For 9 crystals that contain cobalt, the density and mean nearest-neighbour distance were calculated in SIESTA 5.4.2 with PBEsol, and the table collects the results.

| crystal | structure | density (g/cm³) | mean nearest-neighbour distance (Å) |
|---|---|---|---|
| TiAlFeCo | F-43m | 6.6 | 2.489 |
| Ti2TaCo3 | P4/mmm | 9.7 | 2.507 |
| TaNb2Al7Co2 | Cm | 6.3 | 2.634 |
| CoGe | zinc blende | 6.2 | 2.254 |
| CoHSe2 | Cmcm | 5.6 | 2.057 |
| Co2RuSi6 | P-3m1 | 5.4 | 2.296 |
| CoNi3 | Cu3Au type | 9.4 | 2.453 |
| CoCu2SiS4 | I-42m | 4.2 | 2.203 |
| CoNi2Sn2S2 | C2/m | 7.2 | 2.319 |

Of all entries, the mean nearest-neighbour distance was largest for TaNb2Al7Co2 (2.634 Å) and smallest for CoHSe2 (2.057 Å). As a tendency, crystals with a larger mean nearest-neighbour distance also showed a higher density. TaNb2Al7Co2 and CoNi3 went against this. TaNb2Al7Co2 had the larger mean nearest-neighbour distance, 2.634 Å against 2.453 Å, but its density, 6.3 g/cm³, was lower than the 9.4 g/cm³ of CoNi3. With almost equal mean nearest-neighbour distance (2.489 Å for TiAlFeCo, 2.507 Å for Ti2TaCo3), the two differed clearly in density, at 6.6 g/cm³ and 9.7 g/cm³.